Crystals that contain copper compared by densities of states near the Fermi level

We calculated the densities of states near the Fermi level of 11 crystals that contain copper with HSE06, running the calculations in VASP. The table gathers the results. The geometry of each crystal comes from an earlier relaxation with r2SCAN, a separate method. The mean atomic mass is listed for convenience. It is taken from the formula, not from the calculations.

| crystal | structure | DOS within 0.2 eV of the Fermi level (states/eV per atom) | mean atomic mass (u) |
|---|---|---|---|
| Cu3SbS4 | P-43m | 0.095 | 55.1 |
| Cu3AsS4 | P-43m | 0.106 | 49.2 |
| Al3Cu5 | Cmmm | 0.133 | 49.8 |
| Cu5AuSn2 | Pmm2 | 0.209 | 94.0 |
| InCu3 | Cu3Au type | 0.223 | 76.4 |
| Cu2Ge | P-62m | 0.225 | 66.6 |
| CuAg | P4/mmm | 0.225 | 85.7 |
| Cu5PdSn2 | Pmm2 | 0.233 | 82.7 |
| Cu3BiS4 | P-43m | 0.237 | 66.0 |
| Cu3Bi | Pmmn | 0.295 | 99.9 |
| CuSiP2 | I-42d | 0.448 | 38.4 |

For density of states near the Fermi level, the table runs from 0.095 states/eV per atom for Cu3SbS4 up to 0.448 states/eV per atom for CuSiP2. Plotting mean atomic mass against density of states near the Fermi level for these crystals would give no clear trend. Averaged over the 3 crystals that contain sulfur, the density of states near the Fermi level is 0.146 states/eV per atom, compared with 0.249 states/eV per atom for the remaining crystals.